Calculated mean nearest-neighbour distance, shear modulus, transverse speed of sound and minimum optical phonon frequency of crystals of space group Pmn2_1

For 11 crystals of space group Pmn2_1, we calculated the mean nearest-neighbour distance, shear modulus, transverse speed of sound and minimum optical phonon frequency with PBEsol, using the unnamed code, and collect the results in the following table.

| crystal | mean nearest-neighbour distance (Å) | shear modulus (GPa) | transverse speed of sound (km/s) | min. optical phonon at Γ (cm⁻¹) |
|---|---|---|---|---|
| SiCN2 | 1.53 | 140.0 | 6.65 | 154.9 |
| NiRuSi2 | 2.33 | 119.3 | 4.10 | 121.8 |
| NbWC | 2.12 | 161.5 | 3.61 | 132.3 |
| IrGeP | 2.36 | 120.2 | 3.39 | 111.8 |
| SrCaH4 | 2.33 | 28.8 | 3.18 | 93.3 |
| TiWO5 | 1.80 | 53.6 | 3.08 | 23.5 |
| FeAsI | 2.41 | 68.2 | 2.99 | 115.5 |
| VSnO4 | 1.93 | 44.3 | 2.88 | 47.3 |
| ScTaO4 | 1.91 | 24.8 | 2.45 | 21.0 |
| CaPbH4 | 2.28 | 17.7 | 1.78 | 24.1 |
| ZnHgSe2 | 2.49 | 19.9 | 1.69 | 22.2 |

At the two ends of the range in transverse speed of sound are SiCN2, with 6.65 km/s, and ZnHgSe2, with 1.69 km/s. In most cases, a higher transverse speed of sound goes together with a higher shear modulus. The trend does not hold for SrCaH4 and FeAsI. Although SrCaH4 has the higher transverse speed of sound of the two (3.18 km/s against 2.99 km/s), its shear modulus is lower than that of FeAsI (28.8 GPa against 68.2 GPa).